We calculate the density and volume per atom of 7 crystals that contain selenium with PBE, using the unnamed code, and collect the results below.

```
crystal   structure  density (g/cm³)  volume per atom (Å³)
Zn4Se3S        Pmm2              4.9                  22.7
BiAsSe       P4/mmm              6.2                  32.3
Pt3Se    Cu3Au type             16.8                  16.4
Cd4SeS3       I-42m              4.8                  26.9
SbSe2      fluorite              5.6                  27.5
BeSe2        P6/mmm              3.6                  25.7
GaBiSe3         R3m              6.5                  26.2
```

BiAsSe has the largest volume per atom in the table, at 32.3 Å³, and Pt3Se the smallest, at 16.4 Å³. The table shows no clear relation between the density and the volume per atom. To obtain density, divide the mean atomic mass in u by the volume per atom in Å³, then multiply by 1.6605 to express it in g/cm³.